### Crystals of space group I4/mmm: density of states near the Fermi level and formation energy

We calculate the density of states near the Fermi level and formation energy of 17 crystals of space group I4/mmm. We use PBE and run the calculations in Quantum ESPRESSO. The table below shows the results. No calculation gives the mean atomic mass. We take it from the formula.

```
crystal,mean atomic mass (u),DOS within 0.2 eV of the Fermi level (states/eV per atom),formation energy (eV/atom)
Pd2Pt3,159.62,1.984,-0.0065
Ni5Au3,110.55,1.530,0.1346
Ni3Os,91.58,1.352,0.1258
RhRu4,101.44,1.091,0.0717
Fe4Ni,56.41,0.789,0.0083
SrMnPb2,139.24,0.782,-0.0454
Bi4Sb,191.54,0.654,0.1521
BaMgAs,78.85,0.564,-0.3708
PtGe2,113.45,0.559,0.0165
Nb2V3C5,39.87,0.542,-0.4807
SrN2,38.54,0.522,-0.4975
NbPd3,103.04,0.493,-0.4344
YGa2Ni2C,59.62,0.461,-0.2300
Ti2VC3,30.45,0.358,-0.7650
MgHg2,141.83,0.283,-0.1346
CoPd2Si6,48.92,0.247,-0.2908
LiAu2P2,92.57,0.225,-0.1223
```

Ti2VC3 shows the lowest formation energy, -0.7650 eV/atom. Bi4Sb shows the highest, 0.1521 eV/atom. The mean atomic mass and the formation energy tend to rise together. A higher mean atomic mass usually goes with a higher formation energy. Ni3Os has a mean atomic mass of 91.58 u and a formation energy of 0.1258 eV/atom. MgHg2 has a higher mean atomic mass, 141.83 u. Its formation energy, -0.1346 eV/atom, is nonetheless lower. This pair goes against the trend.